Mean nearest-neighbour distance, Fermi velocity and minimum optical phonon frequency of crystals of space group P6/mmm

The following table holds calculated mean nearest-neighbour distance, Fermi velocity and minimum optical phonon frequency for 11 crystals of space group P6/mmm. We run all calculations with r2SCAN in the unnamed code.

| crystal | mean nearest-neighbour distance (Å) | mean Fermi velocity (×10⁵ m/s) | min. optical phonon at Γ (cm⁻¹) |
|---|---|---|---|
| NbAu2 | 2.71 | 6.587 | 58.4 |
| VB2 | 1.91 | 5.106 | 479.5 |
| Cu2Mo | 2.45 | 3.001 | 76.3 |
| LaHg2 | 3.07 | 5.004 | 45.3 |
| TaB2 | 2.00 | 9.081 | 409.3 |
| Ta | 2.71 | 4.864 | −100.9 |
| NaHg2 | 3.04 | 8.847 | 28.0 |
| ThNi2 | 2.57 | 3.003 | 92.7 |
| NbB2 | 2.01 | 8.532 | 426.2 |
| LaAl2 | 2.89 | 5.201 | 150.3 |
| NaAu2 | 2.80 | 13.468 | 27.7 |

In most cases, a higher minimum optical phonon frequency goes together with a smaller mean nearest-neighbour distance. The tendency does not hold for LaHg2 and Ta. With 45.3 cm⁻¹ against −100.9 cm⁻¹, LaHg2 has the higher minimum optical phonon frequency, yet its mean nearest-neighbour distance (3.07 Å) is larger than that of Ta (2.71 Å). VB2 shows the highest minimum optical phonon frequency in the table, at 479.5 cm⁻¹, while Ta has the lowest, at −100.9 cm⁻¹.

A negative value in this table stands for an imaginary phonon frequency, which means the structure is not stable in this form.